The values in the following table, the densities of 8 crystals of space group R-3c, were obtained from MACE-MPA-0 calculations in MACE. The mean atomic mass in the table is not a result of the calculations but follows directly from the formula.

| crystal | mean atomic mass (u) | density (g/cm³) |
|---|---|---|
| LuScO3 | 53.58 | 6.6 |
| Zr3O | 72.42 | 6.5 |
| LuScSe3 | 91.37 | 5.6 |
| LuScS3 | 63.22 | 4.5 |
| NbAl5 | 37.97 | 4.0 |
| AlGaS3 | 38.58 | 3.4 |
| ZnCS3 | 34.71 | 3.3 |
| AlCl3 | 33.33 | 2.6 |

On the whole, the density is higher where the mean atomic mass is higher, although the rule is not strict. Not every pair fits, however. Compared with LuScO3, LuScSe3 has the higher mean atomic mass, 91.37 u against 53.58 u, and still its density of 5.6 g/cm³ is lower than the 6.6 g/cm³ of LuScO3. Comparing LuScSe3 with LuScO3, the heavier atoms of LuScSe3 would by themselves raise its density, but they occupy more room, 27.122 Å³ per atom against 13.502 Å³. As density is the mean atomic mass over the volume per atom, this difference in volume is what makes LuScSe3 the less dense of the two. The mean density is 3.3 g/cm³ for the 3 crystals that contain aluminium and 5.3 g/cm³ for those that do not. Among these crystals, AlCl3 has the lowest density, 2.6 g/cm³, and LuScO3 the highest, 6.6 g/cm³.